## Maximum atomic spin moment and maximum gap near the Fermi level: values for point defects in crystals that contain oxygen

Calculations with r2SCAN+rVV10 in VASP supplied the maximum atomic spin moment and maximum gap near the Fermi level shown below for 8 point defects in crystals that contain oxygen. The calculations start from structures relaxed beforehand with PBEsol.

```
crystal    crystal structure                              defect  max. spin moment of an atom (μB)  max. gap near the Fermi level (eV)
Ba2HfTiO6              Fm-3m        Ba vacancy, cell of 29 atoms                             0.140                                 2.7
TiSiO4                  P321           B-doped, cell of 36 atoms                             0.251                                 3.7
LiBO2                 P2_1/c        Li vacancy, cell of 31 atoms                             0.309                                 5.9
AlGaO3                   R3c        Ga vacancy, cell of 39 atoms                             0.476                                 4.1
GeSnO4                  Cmmm        Sn vacancy, cell of 23 atoms                             0.663                                 0.9
LaYNb2O8                  C2          Mo-doped, cell of 24 atoms                             0.768                                 2.5
Cr2O3                   R-3c    H interstitial, cell of 41 atoms                             3.267                                 1.4
MnH2O2                     –  O vacancy, sheet, cell of 34 atoms                             4.567                                 0.8
```

No crystal in the table exceeds the maximum atomic spin moment of the O vacancy in MnH2O2, which is 4.567 μB, and none falls below that of the Ba vacancy in Ba2HfTiO6, which is 0.140 μB. A larger maximum gap near the Fermi level generally goes with a smaller maximum atomic spin moment in this table, with some exceptions. One exception is the Li vacancy in LiBO2: its maximum gap near the Fermi level of 5.9 eV is larger than the 2.7 eV of the Ba vacancy in Ba2HfTiO6, but its maximum atomic spin moment, 0.309 μB, is larger than that of the Ba vacancy in Ba2HfTiO6, 0.140 μB.